Here is what I got for 9 crystals of space group P3m1. The table lists their maximum zone-centre phonon frequency without LO shift, volume per atom and density, all calculated with PET-OMat-S in UPET.

| crystal | max. phonon at Γ, no LO shift (cm⁻¹) | volume per atom (Å³) | density (g/cm³) |
|---|---|---|---|
| AgAu3Pd | 168.5 | 19.71 | 13.567 |
| TiTa3C2 | 629.3 | 13.76 | 12.367 |
| ZrHfN2 | 513.9 | 11.90 | 10.385 |
| Ta3Si3Ge5C | 526.3 | 20.30 | 6.832 |
| NbWSi2C4 | 771.8 | 12.05 | 6.561 |
| TiCoN2 | 632.7 | 9.90 | 5.653 |
| Cu2SeS | 336.1 | 18.58 | 5.322 |
| TiV3SnC3 | 592.8 | 14.08 | 5.241 |
| SiSn3 | 309.8 | 32.29 | 4.939 |

Crystals with a higher maximum zone-centre phonon frequency without LO shift mostly have a smaller volume per atom, though not in every case. It doesn't hold for every pair. For TiTa3C2 I get a maximum zone-centre phonon frequency without LO shift of 629.3 cm⁻¹ and a volume per atom of 13.76 Å³, for ZrHfN2 a maximum zone-centre phonon frequency without LO shift of 513.9 cm⁻¹ and a volume per atom of 11.90 Å³, so TiTa3C2 has the higher maximum zone-centre phonon frequency without LO shift but its volume per atom is larger. The 4 crystals that contain carbon have a mean maximum zone-centre phonon frequency without LO shift of 630.0 cm⁻¹, the others one of 392.2 cm⁻¹. The maximum zone-centre phonon frequency without LO shift ranges from 168.5 cm⁻¹ for AgAu3Pd up to 771.8 cm⁻¹ for NbWSi2C4.